# Calculated effective electron mass, lattice parameter a, Young's modulus and elastic constant C33 of crystals of space group P-3m1 that contain nitrogen

The data set covers 6 crystals of space group P-3m1 that contain nitrogen. For each of them it gives the effective electron mass, lattice parameter a, Young's modulus and elastic constant C33, calculated with r2SCAN using the unnamed code.

| crystal | electron mass (mₑ) | a (Å) | Young's modulus (GPa) | C33 (GPa) |
|---|---|---|---|---|
| Y2InN3 | 0.4 | 3.43 | 247 | 324 |
| YIn2N3 | 0.2 | 3.38 | 245 | 331 |
| YSc2N3 | 0.2 | 3.28 | 353 | 411 |
| Sc5InN6 | 0.4 | 3.21 | 359 | 427 |
| YGa2N3 | 0.3 | 3.18 | 224 | 421 |
| Sc5GaN6 | 0.3 | 3.16 | 346 | 452 |

A larger lattice parameter a usually comes with a lower elastic constant C33 in this table, with some exceptions. One exception is Sc5InN6: its lattice parameter a is larger than that of YGa2N3 (3.21 Å against 3.18 Å), yet its elastic constant C33 is higher, at 427 GPa against 421 GPa. At the top end of the lattice parameter a range stands Y2InN3 with 3.43 Å. The bottom end is Sc5GaN6 with 3.16 Å.